**Mean nearest-neighbour distance and band gap of crystals of space group P-3m1**

Below are the mean nearest-neighbour distance and band gap of 12 crystals of space group P-3m1. They come from rSCAN calculations in VASP 6.6.1. Mean atomic masses are taken from the formula alone.

```
crystal      mean nearest-neighbour distance (Å)  band gap (eV)  mean atomic mass (u)
MgB2C2                                    1.7807          2.404                  14.0
Zr2TiO6                                   2.1124          2.334                  36.3
Gd2O3                                     2.3108          4.125                  72.5
ScInCu2O4                                 1.9083          1.079                  43.9
Sc3AuRh2                                  2.7802          0.000                  89.6
Ba3Zr2HfO9                                2.2616          3.833                  61.1
Al3Pt2                                    2.5119          0.000                  94.2
Cd2HgF6                                   2.3336          2.516                  59.9
CuAu2Pd3Sn6                               2.7228          0.000                 124.1
CuAu2Pt3Sn6                               2.7190          0.000                 146.2
Y2AlN3                                    2.2898          0.862                  41.1
YGa2N3                                    2.2027          1.589                  45.1
```

The mean nearest-neighbour distance is largest for Sc3AuRh2, at 2.7802 Å, and smallest for MgB2C2, at 1.7807 Å. The mean atomic mass largely follows the mean nearest-neighbour distance. Crystals with a larger mean nearest-neighbour distance mostly show a higher mean atomic mass.

Sc3AuRh2 and CuAu2Pt3Sn6 go against this trend. The mean nearest-neighbour distance of Sc3AuRh2 is larger (2.7802 Å against 2.7190 Å). Yet its mean atomic mass is lower: 89.6 u against 146.2 u. Y2AlN3 and YGa2N3 form another counterexample. The mean nearest-neighbour distance of Y2AlN3 is larger (2.2898 Å against 2.2027 Å), while its mean atomic mass is lower (41.1 u against 45.1 u).